### The ionisation energy, effective hole mass and electron affinity of single layers

What follows is a table of ionisation energy, effective hole mass and electron affinity for 9 single layers, all of it calculated with PBE in GPAW. Before these calculations, I had relaxed the crystal structures with PBEsol.

| crystal | ionisation energy (eV) | hole mass (mₑ) | electron affinity (eV) |
|---|---|---|---|
| WTeSe | 4.78 | 0.448 | 3.370 |
| HgSbSe3 | 5.49 | 0.275 | 4.880 |
| As2S3 | 5.76 | 0.644 | 3.790 |
| HgSbSeS2 | 5.81 | 0.492 | 4.752 |
| ZrPtSn2Se4S4 | 5.86 | 0.424 | 5.228 |
| Ti2Se3S | 6.00 | 0.399 | 5.638 |
| Hf2SnS6 | 6.49 | 0.372 | 5.472 |
| LiBiCl4 | 7.16 | 1.224 | 4.269 |
| NaBiCl4 | 7.52 | 2.769 | 4.671 |

If I sort the table by effective hole mass, NaBiCl4 comes out on top at 2.769 mₑ and HgSbSe3 at the bottom at 0.275 mₑ. The electron affinity and the effective hole mass largely move against each other: the larger the one, the smaller the other, as a rule. NaBiCl4 and WTeSe break the pattern. With 4.671 eV, NaBiCl4 has the larger electron affinity (against 3.370 eV for WTeSe), while its effective hole mass of 2.769 mₑ is larger than the 0.448 mₑ of WTeSe. I found another exception in Ti2Se3S and HgSbSe3. Although Ti2Se3S has the larger electron affinity of the two, 5.638 eV versus 4.880 eV, its effective hole mass is larger: 0.399 mₑ against 0.275 mₑ for HgSbSe3. If I separate the 5 crystals that contain selenium from the others, their mean effective hole mass comes to 0.408 mₑ, compared with 1.252 mₑ.